The table below lists the electron affinity, surface energy and band gap of 12 films with (101) faces that contain oxygen, calculated with HSE06 in the unnamed code.

<table>
<tr><th>crystal</th><th>crystal structure</th><th>film</th><th>electron affinity (eV)</th><th>surface energy (J/m²)</th><th>band gap (eV)</th></tr>
<tr><td>TiO2(101)</td><td>I4_1/amd</td><td>7.0 Å</td><td>4.23</td><td>0.511</td><td>4.5</td></tr>
<tr><td>Sr3Al2O6(101)</td><td>I4/mmm</td><td>3.7 Å</td><td>1.83</td><td>0.919</td><td>4.0</td></tr>
<tr><td>GeO2(101)</td><td>P4_12_12</td><td>4.1 Å</td><td>4.03</td><td>0.373</td><td>5.5</td></tr>
<tr><td>ScVO4(101)</td><td>I4_1/a</td><td>13.2 Å</td><td>3.34</td><td>0.746</td><td>4.2</td></tr>
<tr><td>CaMoO4(101)</td><td>I4_1/a</td><td>14.2 Å</td><td>2.05</td><td>0.534</td><td>5.2</td></tr>
<tr><td>Ba3Lu2O6(101)</td><td>I4/mmm</td><td>12.6 Å</td><td>1.07</td><td>0.647</td><td>3.9</td></tr>
<tr><td>BiVO4(101)</td><td>I4_1/a</td><td>4.7 Å</td><td>2.97</td><td>0.118</td><td>4.6</td></tr>
<tr><td>HfO2(101)</td><td>P4_2/nmc</td><td>8.8 Å</td><td>1.78</td><td>1.197</td><td>6.0</td></tr>
<tr><td>BeO(101)</td><td>P4_2/mnm</td><td>9.3 Å</td><td>1.21</td><td>1.713</td><td>7.2</td></tr>
<tr><td>LaZnPO(101)</td><td>P4/nmm</td><td>3.6 Å</td><td>1.67</td><td>0.672</td><td>2.6</td></tr>
<tr><td>SiO2(101)</td><td>P4_12_12</td><td>12.3 Å</td><td>2.11</td><td>0.620</td><td>7.3</td></tr>
<tr><td>LaNbO4(101)</td><td>I4_1/a</td><td>14.6 Å</td><td>0.88</td><td>0.923</td><td>5.4</td></tr>
</table>

Knowing the surface energy of a crystal in this table tells us little about its band gap. At the top of the range for band gap is SiO2(101), with 7.3 eV. At the bottom is LaZnPO(101), with 2.6 eV.